### Density, mean nearest-neighbour distance and minimum direct gap across crystals that contain oxygen

Here we turn to 13 crystals that contain oxygen. Their density, mean nearest-neighbour distance and minimum direct gap, as calculated with BLYP in the unnamed plane-wave code, are listed in the table that follows. We should add that the mean atomic mass does not come from the calculations, since it is fixed by the chemical formula alone.

\begin{tabular}{lrrrrr}
\hline
crystal & structure & density (g/cm³) & mean atomic mass (u) & mean nearest-neighbour distance (Å) & minimum direct gap (eV) \\
\hline
Zn3CdO4 & Pm & 5.59 & 46.6 & 2.038 & 0.42 \\
LaAgO2 & P6\_3/mmc & 5.64 & 69.7 & 2.182 & 2.89 \\
BPO4 & I-4 & 2.58 & 17.6 & 1.490 & 7.26 \\
Ba2ZrTiO6 & Fm-3m & 5.87 & 51.0 & 2.219 & 2.30 \\
Hf3SnO8 & P-43m & 9.27 & 65.2 & 2.093 & 3.70 \\
AlPO4 & I-4 & 2.03 & 20.3 & 1.578 & 5.56 \\
Sr2ZrTiO6 & I4/m & 5.04 & 41.0 & 2.141 & 2.60 \\
Sr2HfTiO6 & P4/mmm & 6.08 & 49.8 & 2.180 & 2.49 \\
ZrHf3O8 & P-42m & 8.81 & 62.9 & 2.075 & 4.47 \\
MgSiO3 & R-3 & 3.62 & 20.1 & 1.837 & 5.91 \\
ZrO2 & I4\_1/amd & 4.57 & 41.1 & 2.099 & 4.07 \\
Ca2ZrTiO6 & I4/m & 4.11 & 31.5 & 2.094 & 2.84 \\
GaPO4 & I-4 & 2.81 & 27.4 & 1.602 & 4.69 \\
\hline
\end{tabular}

The density ranges from 2.03 g/cm³ for AlPO4 up to 9.27 g/cm³ for Hf3SnO8. On the whole, crystals with a higher density also tend to have a higher mean atomic mass, although the trend is not without exceptions. Looking closely, Sr2HfTiO6 and LaAgO2 do not fit the pattern. The density is 6.08 g/cm³ for Sr2HfTiO6 and 5.64 g/cm³ for LaAgO2, while the mean atomic mass is 49.8 u for Sr2HfTiO6 and 69.7 u for LaAgO2, so the mean atomic mass of Sr2HfTiO6 is lower. Here LaAgO2 is less dense than Sr2HfTiO6 in spite of its heavier atoms. The explanation is the volume per atom, 20.5 Å³ for LaAgO2 against 13.6 Å³ for Sr2HfTiO6, since density is the mean atomic mass divided by this volume. With 5.59 g/cm³ and 5.64 g/cm³, Zn3CdO4 and LaAgO2 hardly differ in density, and yet the mean atomic mass of Zn3CdO4, 46.6 u, is clearly distinct from that of LaAgO2, 69.7 u. Splitting the table into the 3 crystals that contain hafnium and those that do not, we find mean values of the density of 8.05 g/cm³ and 4.19 g/cm³ respectively. Consider BPO4 2.58 g/cm³, AlPO4 2.03 g/cm³, GaPO4 2.81 g/cm³. Here one element moves down its group of the periodic table, and the density goes up at some steps and down at others.